Calculated values of density of states near the Fermi level and net spin moment per atom for 10 crystals that contain aluminium follow. Method: PBE. Program: GPAW.

| crystal | structure | DOS within 0.2 eV of the Fermi level (states/eV per atom) | net moment per atom (μB) |
|---|---|---|---|
| AlCo3 | Cu3Au type | 1.6 | 1.0 |
| Al3Co2Ir | P4/mmm | 0.4 | 0.0 |
| TaMn2Al | Heusler | 0.8 | 0.5 |
| V3AlO6 | R3 | 0.7 | 0.6 |
| MnAl2W | P4/mmm | 0.6 | 0.6 |
| Al2Co | CdI2 type | 0.6 | 0.2 |
| Al2CoNi | I4/mmm | 0.6 | 0.2 |
| HfCrAlC | P6_3mc | 0.5 | 0.2 |
| AlNiRhRu | F-43m | 1.0 | 0.4 |
| Al3CoNiIr | P4mm | 0.4 | 0.1 |

The net spin moment per atom mostly follows the density of states near the Fermi level, being larger in crystals whose density of states near the Fermi level is higher. Against this, AlNiRhRu has a higher density of states near the Fermi level than MnAl2W (1.0 states/eV per atom against 0.6 states/eV per atom) but a smaller net spin moment per atom (0.4 μB against 0.6 μB).